Table of longitudinal speed of sound, Debye temperature and volume per atom for crystals of three elements

The table lists 12 crystals of three elements. For each, it gives the longitudinal speed of sound, Debye temperature and volume per atom. All values were calculated with MACE-MPA-0 in MACE.

| crystal | structure | longitudinal speed of sound (km/s) | elastic Debye temperature (K) | volume per atom (Å³) |
|---|---|---|---|---|
| LiAgTe | half-Heusler | 3.1 | 178.67 | 24.3 |
| ScTaO4 | Pbcn | 7.0 | 569.26 | 11.8 |
| Mn3Au3Sn2 | Amm2 | 2.8 | 142.17 | 18.1 |
| FeMo4Se8 | F-43m | 4.5 | 293.04 | 20.6 |
| Na3LiI4 | P-43m | 2.4 | 91.77 | 42.8 |
| ZrCoF6 | Fm-3m | 6.0 | 371.83 | 17.1 |
| Al12Ag3Au | Im-3m | 4.2 | 170.40 | 16.6 |
| NbCu3S4 | P-43m | 4.2 | 292.20 | 21.4 |
| Ni3Cu3Sn2 | P-6m2 | 4.6 | 324.47 | 13.6 |
| Hf2Al3Ir | R-3m | 5.0 | 362.48 | 16.9 |
| CoMoB | P-62m | 7.6 | 594.16 | 10.2 |
| TaNbC | P3m1 | 5.9 | 421.12 | 13.9 |

Na3LiI4 has the largest volume per atom in the table, at 42.8 Å³. CoMoB has the smallest, at 10.2 Å³. The volume per atom tends to go against the longitudinal speed of sound. Crystals whose longitudinal speed of sound is higher mostly have a volume per atom that is smaller. Not every pair fits. ZrCoF6 has the higher longitudinal speed of sound, 6.0 km/s compared with 4.6 km/s for Ni3Cu3Sn2. Its volume per atom, 17.1 Å³, is larger than the 13.6 Å³ of Ni3Cu3Sn2.